The following table holds the work function and mean nearest-neighbour distance of 7 films that contain tin. Each value was obtained from a PBE+D3(BJ) calculation in CP2K.

```
crystal         crystal structure                     film  work function (eV)  mean nearest-neighbour distance (Å)
Sr2Sn3Bi3(111)                  –  12 Å, Sn at the surface                3.43                                3.305
BaSn3(0001)              P6_3/mmc                    5.4 Å                2.81                                3.265
CuSn4(010)                   Ccce                    6.0 Å                3.86                                2.754
Sn4As3(10-11)                R-3m                    3.5 Å                4.29                                2.709
Al3CuSn(001)                    –  12 Å, Sn at the surface                4.05                                2.688
CdSnS2(110)                P4/mmm                    5.6 Å                4.22                                2.635
CuSn(10-10)             NiAs type                   14.2 Å                4.22                                2.600
```

As a rule, a larger mean nearest-neighbour distance goes with a smaller work function, though the rule need not hold for every pair. Sn4As3(10-11) and CdSnS2(110) form an exception. The mean nearest-neighbour distance of Sn4As3(10-11) (2.709 Å) is larger than that of CdSnS2(110) (2.635 Å). Even so, the work function of Sn4As3(10-11) (4.29 eV) is larger than that of CdSnS2(110) (4.22 eV). Among these crystals, Sr2Sn3Bi3(111) reaches the largest mean nearest-neighbour distance. The crystal with the smallest mean nearest-neighbour distance is CuSn(10-10).